The change in volume per atom, substitution energy and distance to the site's neighbours of selected indium-doped crystals that contain fluorine, as calculated

What follows is a table of change in volume per atom, substitution energy and distance to the site's neighbours for 6 indium-doped crystals that contain fluorine, computed with UPET 0.3.1 at the PET-OMat-S level.

```
crystal  crystal structure                      defect  change in volume (%)  substitution energy (eV)  mean distance to neighbours (Å)
SrF2              fluorite  In-doped, cell of 24 atoms                  -1.0                      5.98                           2.5018
Cd2HgF6              P-3m1  In-doped, cell of 36 atoms                   0.4                     -0.94                           2.2499
CdPtF6                 R-3  In-doped, cell of 32 atoms                  -1.2                     -0.53                           2.1517
CsCdF3    cubic perovskite  In-doped, cell of 40 atoms                  -0.1                     -0.55                           2.1337
RbCdF3    cubic perovskite  In-doped, cell of 35 atoms                   0.0                     -0.33                           2.1286
KAgGeF6              F-43m  In-doped, cell of 36 atoms                   2.1                      1.12                           2.0969
```

Among the crystals listed, the highest substitution energy belongs to In-doped SrF2 (5.98 eV) and the lowest substitution energy to In-doped Cd2HgF6 (-0.94 eV). There is no evident connection between the distance to the site's neighbours and the substitution energy of the crystals listed here.

Defect energies in this data set are for neutral defects, with atoms exchanged with the pure elements.